### Computed density, minimum direct gap and mean nearest-neighbour distance of crystals that contain iodine

This entry collects the density, minimum direct gap and mean nearest-neighbour distance of 8 crystals that contain iodine. All values come from AM05 calculations run in Quantum ESPRESSO 7.5.

| crystal | structure | density (g/cm³) | minimum direct gap (eV) | mean nearest-neighbour distance (Å) |
|---|---|---|---|---|
| CsGeI3 | cubic perovskite | 4.744 | 0.40 | 3.1935 |
| Ba2PI | R-3m | 4.501 | 1.29 | 3.3100 |
| CsI | CsCl type | 4.389 | 3.88 | 3.9969 |
| Ca2BiI | P3m1 | 4.363 | 1.59 | 3.1273 |
| Ca2SbI | P3m1 | 3.572 | 1.95 | 3.0884 |
| Ca2AsI | P3m1 | 3.460 | 2.12 | 2.9599 |
| Ca2PI | P3m1 | 3.066 | 2.18 | 2.9102 |
| CaMgAsI | Pmm2 | 3.033 | 1.40 | 2.7366 |

Of the crystals in the table, CsGeI3 has the highest density, at 4.744 g/cm³, and CaMgAsI has the lowest, at 3.033 g/cm³. Crystals with a higher density tend to have a larger mean nearest-neighbour distance as well, though the trend is not strict.

Among the crystals that break the pattern are CsGeI3 and CsI, where a higher density for CsGeI3 (4.744 g/cm³ against 4.389 g/cm³) goes with a smaller mean nearest-neighbour distance (3.1935 Å against 3.9969 Å). With a density of 4.389 g/cm³ for CsI and 4.363 g/cm³ for Ca2BiI, the two are close in this respect, whereas the mean nearest-neighbour distance is 3.9969 Å for CsI and 3.1273 Å for Ca2BiI.